Ionisation energy, electron affinity and minimum direct gap of films with (11-20) faces

For 8 films with (11-20) faces we calculated the ionisation energy, electron affinity and minimum direct gap with r2SCAN, running the unnamed code, and the results are summarised below.

\begin{tabular}{lrrrrr}
\hline
crystal & crystal structure & film & ionisation energy (eV) & electron affinity (eV) & minimum direct gap (eV) \\
\hline
ZnHgTeSe(11-20) & P3m1 & 4.3 Å & 5.8 & 3.384 & 2.4 \\
BaNiO3(11-20) & P6\_3mc & 11.2 Å & 5.0 & 3.921 & 1.1 \\
GaAlN2(11-20) & R3m & 4.7 Å & 5.5 & 3.743 & 1.8 \\
Al4GaAsP4(11-20) & R3m & 5.8 Å & 5.7 & 5.018 & 0.7 \\
MgTiO3(11-20) & R3c & 5.1 Å & 6.9 & 3.212 & 3.7 \\
Si3Ge(11-20) & R3m & 15.5 Å, H-capped & 4.7 & 3.617 & 1.0 \\
CdHClO(11-20) & P6\_3mc & 7.3 Å & 7.4 & 3.841 & 3.6 \\
Cs2O(11-20) & R-3m & 4.1 Å & 2.0 & 0.901 & 1.1 \\
\hline
\end{tabular}

In most cases a crystal with a higher ionisation energy also has a larger minimum direct gap. The tendency does not hold for Al4GaAsP4(11-20) against Cs2O(11-20): the ionisation energy is higher for Al4GaAsP4(11-20) (5.7 eV against 2.0 eV), whereas its minimum direct gap is smaller (0.7 eV against 1.1 eV).